**Calculated transverse speed of sound and entropy at 298 K of crystals of space group P4/mmm**

We look at 15 crystals of space group P4/mmm in this table. The columns hold the transverse speed of sound and entropy at 298 K. Every value was calculated with VASP using PBEsol.

| crystal | transverse speed of sound (km/s) | entropy at 298 K (J/(K·mol of atoms)) |
|---|---|---|
| NaPb | 1.455 | 49.8 |
| Ca2TeSe | 2.632 | 38.6 |
| PdPt | 2.041 | 37.8 |
| Sc2AgRh | 2.401 | 37.4 |
| PtRu | 3.113 | 34.6 |
| Y2SbP | 2.944 | 34.5 |
| TiRu6Mo | 3.586 | 33.2 |
| Mg4SiSn | 3.409 | 30.1 |
| BaSrF4 | 2.504 | 29.8 |
| LuBi2IO4 | 2.178 | 29.5 |
| NbAlRh2 | 3.476 | 29.1 |
| CaMgS2 | 4.146 | 28.6 |
| Y2PS | 3.726 | 28.0 |
| Al2CoOs | 3.471 | 25.1 |
| Ti2CN | 6.310 | 13.2 |

A rough rule holds in this set. A higher transverse speed of sound tends to come with a lower entropy at 298 K. Treat it as a tendency only. The trend does not hold for every pair. Compare PtRu with LuBi2IO4. The transverse speed of sound of PtRu is 3.113 km/s, that of LuBi2IO4 is 2.178 km/s. But the entropy at 298 K of PtRu is higher, at 34.6 J/(K·mol of atoms) against 29.5 J/(K·mol of atoms). Start with the extremes. NaPb has the highest entropy at 298 K in the table, at 49.8 J/(K·mol of atoms). Ti2CN has the lowest, at 13.2 J/(K·mol of atoms).